### Maximum gap near the Fermi level and defect formation energy of point defects in crystals that contain aluminium from calculation

The following table gives the maximum gap near the Fermi level and defect formation energy for 18 point defects in crystals that contain aluminium. These values come from PBEsol calculations carried out in SIESTA.

```
crystal,crystal structure,defect,max. gap near the Fermi level (eV),defect formation energy (eV)
Al3InO6,R3,"Al-on-In antisite, cell of 40 atoms",3.9,-3.565
AlP,Imm2,"O interstitial, −1% biaxial strain in the (110) plane, cell of 33 atoms",1.2,-1.527
ScAl3O6,P-3m1,"Sc-on-Al antisite (5-fold site), cell of 40 atoms",4.1,-0.392
Al5As4P,R3m,"P-on-As antisite (site 3 of 4), cell of 40 atoms",1.3,-0.244
LaYAl2O6,R32,"Y-on-La antisite, cell of 40 atoms",4.7,-0.028
InAlSb2,Pmn2_1,"In-on-Al antisite, cell of 32 atoms",0.5,0.135
AlGa2As3,Imm2,"Ga-on-Al antisite, cell of 30 atoms",0.8,0.234
AlH3,Pnnm,"H vacancy (site 2 of 4), cell of 47 atoms",1.6,1.357
ScAlCu2O4,C2/m,"Al-on-Sc antisite, cell of 32 atoms",2.0,1.421
AlGa2P3,Imm2,"H interstitial, cell of 31 atoms",1.3,1.831
ScAlMgO4,R3m,"Al-on-Sc antisite, cell of 28 atoms",3.6,2.333
AlInAsP,Cc,"As vacancy, cell of 31 atoms",0.5,3.038
LiAlO2,P4_12_12,"H interstitial, cell of 33 atoms",4.3,3.148
Al2CuAgSe4,I-4,"Al vacancy (site 1 of 2), cell of 31 atoms",1.2,3.385
GaAlAs2,R3m,"As vacancy (next to 1 Al and 3 Ga), cell of 27 atoms",0.8,3.496
ScZnAlO4,R3m,"Zn interstitial, cell of 29 atoms",2.2,4.945
ScAlN2,Pmmm,"Al vacancy, +1.6% biaxial strain in the (100) plane, cell of 63 atoms",0.6,5.711
AlN,wurtzite,"Al vacancy, −0.5% biaxial strain in the (0001) plane, cell of 35 atoms",3.4,6.404
```

Crystals that contain oxygen, 7 in number, have a mean maximum gap near the Fermi level of 3.5 eV, whereas the others have one of 1.2 eV. Ordering the crystals by maximum gap near the Fermi level does not produce a recognizable trend in the defect formation energy. Energies are given for neutral defects, with the pure elements as the source and sink of exchanged atoms.